Listed below are 11 point defects in crystals that contain zinc together with their maximum shift of a host atom, outward shift of the neighbours and gap between filled and empty levels. These quantities were computed at the PBEsol level, and the unnamed code was used for all calculations.

```
crystal      crystal structure                                                                      defect  max. shift of a host atom (Å)  mean outward shift of neighbours (Å)  gap between filled and empty levels (eV)
Mg2ZnO3                  P-3m1                                         Zn-on-Mg antisite, cell of 24 atoms                          0.026                                 0.021                                      2.61
Mg5Zn2O7                  C2/m                         O vacancy (next to 3 Mg and 3 Zn), cell of 55 atoms                          0.412                                -0.059                                      2.29
MgZn4O5                    I-4                                         Mg-on-Zn antisite, cell of 40 atoms                          0.015                                -0.004                                      1.23
ZnS                        R3m                            S-on-Zn antisite (site 5 of 5), cell of 30 atoms                          0.215                                 0.118                                      1.11
ZnO                  rock salt                                                 O vacancy, cell of 53 atoms                          0.067                                -0.067                                      0.76
Mg2Zn5O7                   R3m                                   O vacancy (site 1 of 7), cell of 41 atoms                          0.273                                -0.074                                      0.63
MgZn6Te2Se5                R3m                                  Se vacancy (site 4 of 5), cell of 41 atoms                          0.849                                -0.036                                      0.44
ZnSnP2                   I-42d                                          Zn-on-P antisite, cell of 32 atoms                          0.341                                 0.121                                      0.00
ZnIn2Se4                   I-4  In-on-Zn antisite, −1% biaxial strain in the (001) plane, cell of 35 atoms                          0.163                                 0.162                                      0.00
MgZn4Te5                   R3m                                  Zn vacancy (site 3 of 4), cell of 29 atoms                          0.181                                -0.171                                      0.00
MgZnSiO4                  Imma                                                Zn vacancy, cell of 27 atoms                          0.134                                 0.088                                      0.00
```

When the gap between filled and empty levels is compared with the maximum shift of a host atom, no clear pattern emerges. The maximum shift of a host atom ranges from 0.015 Å for the Mg-on-Zn antisite in MgZn4O5 to 0.849 Å for the Se vacancy in MgZn6Te2Se5.